Table of refractive index and band gap for crystals that contain oxygen

Here are 10 crystals that contain oxygen with their refractive index and band gap, calculated with N12 using VASP 6.6.1. The crystal structures were relaxed with r2SCAN before these calculations. The average atomic mass column needs no calculation beyond the formula itself.

```
crystal    structure  mean atomic mass (u)  long-wavelength refractive index  band gap (eV)
Lu2ScAlO6       C2/m                 51.79                               2.1           3.96
TaInO4          P2/c                 59.96                               2.2           3.67
TaNbIn2O8         P2                 52.62                               2.2           3.38
NbInO4          P2/c                 45.29                               2.3           3.23
Ta2O5           C2/c                 63.13                               2.4           3.18
LaY2Cu3O6       C2/m                 50.28                               2.1           2.88
La2YCu3O6       C2/m                 54.45                               2.1           2.86
MgAs2O6         C2/m                 30.02                               1.8           2.68
MgV2O6          C2/m                 24.69                               2.0           2.50
ZnGeO3           R3c                 37.20                               2.1           2.08
```

- Crystals with a higher refractive index mostly have a higher mean atomic mass as well, though not in every case.
- NbInO4 doesn't follow this. Its refractive index is higher than that of La2YCu3O6 (2.3 against 2.1), yet its mean atomic mass, 45.29 u, is lower than the 54.45 u of La2YCu3O6.
- The highest refractive index belongs to Ta2O5 (2.4), while MgAs2O6 has the lowest (1.8).
- Averaged over the 3 crystals that contain tantalum, the refractive index comes to 2.3. For the rest it is 2.1.